The following table gives calculated mean nearest-neighbour distance, density of states near the Fermi level and work function for 12 films with (001) faces. The calculations used PBE as implemented in VASP.

| crystal | crystal structure | film | mean nearest-neighbour distance (Å) | DOS within 0.2 eV of the Fermi level (states/eV per atom) | work function (eV) |
|---|---|---|---|---|---|
| ScSb(001) | rock salt | 14.7 Å | 2.904 | 0.181 | 4.287 |
| IrSi(001) | Pnma | 6.3 Å | 2.384 | 0.388 | 4.826 |
| NiAs2(001) | Pa-3 | 8.7 Å | 2.332 | 0.411 | 4.813 |
| Co2PtIrSi4(001) | – | 9 Å, Pt at the surface | 2.369 | 0.438 | 4.780 |
| Al2Ga(001) | – | 9 Å, Al at the surface | 2.844 | 0.442 | 3.970 |
| LaSe(001) | – | 9 Å, La at the surface | 2.966 | 0.488 | 2.357 |
| CoNiSiGe(001) | P2_1/m | 17.8 Å | 2.297 | 0.566 | 4.434 |
| Ti4Si3Sn(001) | – | 10 Å, Sn at the surface | 2.532 | 0.580 | 3.939 |
| Fe2Co(001) | – | 12 Å, Fe at the surface | 2.431 | 0.793 | 4.757 |
| HfSi(001) | Pnma | 5.2 Å | 2.559 | 0.927 | 4.151 |
| TaSi2(001) | Fddd | 6.5 Å | 2.604 | 0.946 | 4.242 |
| Ni3Pt(001) | C2/c | 7.3 Å | 2.484 | 1.722 | 5.087 |

Where the mean nearest-neighbour distance is larger, the work function is usually smaller. One departure from the trend concerns Ni3Pt(001) and CoNiSiGe(001). The mean nearest-neighbour distance is 2.484 Å for Ni3Pt(001) and 2.297 Å for CoNiSiGe(001), while the work function is 5.087 eV and 4.434 eV respectively, so the work function of Ni3Pt(001) is larger. The mean nearest-neighbour distance ranges from 2.297 Å for CoNiSiGe(001) to 2.966 Å for LaSe(001).